# Results for crystals that contain nickel: density of states near the Fermi level, formation energy and mean nearest-neighbour distance

For 9 crystals that contain nickel, the density of states near the Fermi level, formation energy and mean nearest-neighbour distance were calculated with PBEsol using GPAW. The results are collected in the following table.

| crystal | structure | DOS within 0.2 eV of the Fermi level (states/eV per atom) | formation energy (eV/atom) | mean nearest-neighbour distance (Å) |
|---|---|---|---|---|
| Hf2VNi | P4/mmm | 1.15 | -0.1632 | 2.76 |
| In3NiAu2 | P3m1 | 0.37 | 0.0258 | 2.68 |
| Co2NiSn6 | P-3m1 | 0.37 | -0.1845 | 2.63 |
| In2Ni | CdI2 type | 0.60 | 0.0537 | 2.62 |
| SrNiWAs2 | I-4m2 | 0.78 | -0.4250 | 2.61 |
| In2Ni3Bi2 | C2/m | 0.50 | -0.0761 | 2.61 |
| NiCu2Pt | C2/m | 0.62 | -0.0877 | 2.53 |
| CoNiSiGe | Pmmm | 0.58 | -0.2448 | 2.46 |
| Co2NiCu | Cm | 1.08 | 0.0829 | 2.43 |

Comparing the columns for mean nearest-neighbour distance and density of states near the Fermi level reveals no consistent trend.